The table below lists band gap and effective hole mass for 7 sheets that contain tin. All values are calculated, using r2SCAN in VASP. Before these runs, the structures were relaxed with a different method, PBEsol.

```
crystal     band gap (eV)  hole mass (mₑ)
MgSn3O4              3.05           8.927
MgZnSn6O8            3.05           8.255
ZnSn3O4              2.95           4.809
HfSn3Se6S2           0.59           0.520
Sn3Se2S4             1.29           0.413
GeSnSb4Te8           0.58           0.307
Sn2TeSe              0.67           0.089
```

Effective hole mass and band gap tend to go together. Where the effective hole mass is larger, the band gap is usually larger too. It doesn't hold for every pair. HfSn3Se6S2 has an effective hole mass of 0.520 mₑ and Sn3Se2S4 one of 0.413 mₑ. Still, the band gap of HfSn3Se6S2 (0.59 eV) is smaller than that of Sn3Se2S4 (1.29 eV).